# Crystals with the zinc-blende structure, calculated lattice parameter a, band gap and density

The table below gives the lattice parameter a, band gap and density of 12 crystals with the zinc-blende structure, which I calculated with PBE+SOC in VASP 6.6.1. The mean atomic mass needs no calculation. I derived it from the formula of each crystal.

```
crystal  a (Å)  band gap (eV)  mean atomic mass (u)  density (g/cm³)
InSb     6.638            0.0                118.29            5.371
GaSb     6.218            0.0                 95.74            5.291
HfC      5.036            0.2                 95.25            9.909
InP      5.956            0.4                 72.90            4.582
SiGe     5.614            0.6                 50.36            3.781
SnC      5.098            0.6                 65.36            6.553
AlSb     6.234            1.0                 74.37            4.079
BAs      4.816            1.1                 42.87            5.096
BP       4.546            1.2                 20.89            2.954
AlAs     5.733            1.4                 50.95            3.592
GaP      5.506            1.6                 50.35            4.008
AlP      5.506            1.6                 28.98            2.307
```

Down the group, the band gap shows no steady trend: BP 1.2 eV, AlP 1.6 eV, GaP 1.6 eV, InP 0.4 eV. Where the mean atomic mass is higher, the band gap tends to be smaller. GaP goes against this. Its mean atomic mass is higher than that of BP (50.35 u against 20.89 u), yet its band gap is larger (1.6 eV against 1.2 eV). Mean band gap: 1.3 eV for the 3 crystals that contain aluminium, 0.6 eV for the rest.